**Calculated mean nearest-neighbour distance, formation energy and Drude plasma energy across crystals that contain vanadium**

Here we have 9 crystals that contain vanadium. Their mean nearest-neighbour distance, formation energy and Drude plasma energy were computed with r2SCAN, using the unnamed code. The mean atomic mass column is not a result of the calculations but follows from the formula.

```
crystal    structure  mean atomic mass (u)  mean nearest-neighbour distance (Å)  formation energy (eV/atom)  Drude plasma energy (eV)
V2AlC            R3m                    35                                2.186                       -0.61                      4.19
TiVMoC2          R3m                    44                                2.086                       -0.60                      4.24
Zr2VCN2         P3m1                    46                                2.198                       -1.40                      4.15
Ti2V2SiGe       P4mm                    50                                2.554                       -0.68                      3.79
TiTaVC2          R3m                    61                                2.111                       -0.73                      2.55
TaVC2          P-3m1                    64                                2.174                       -0.33                      4.38
VWC2           P-3m1                    65                                2.142                       -0.15                      5.02
HfVMoC2          R3m                    70                                2.127                       -0.55                      3.91
TaVMoP3         P3m1                    70                                2.433                       -0.85                      3.28
```

- Of all entries, VWC2 has the highest Drude plasma energy, at 5.02 eV, and TiTaVC2 the lowest, at 2.55 eV.
- There is a clear tendency in the table for a higher Drude plasma energy to come with a higher formation energy.
- Look at V2AlC and HfVMoC2 to see that the rule is not strict: V2AlC has a higher Drude plasma energy (4.19 eV against 3.91 eV), but a lower formation energy (-0.61 eV/atom against -0.55 eV/atom).
- Compare V2AlC and Zr2VCN2: almost equal in Drude plasma energy (4.19 eV against 4.15 eV), but well apart in formation energy (-0.61 eV/atom against -1.40 eV/atom).
- Averaged over the 3 crystals that contain tantalum, the Drude plasma energy is 3.40 eV, compared with 4.22 eV for the rest.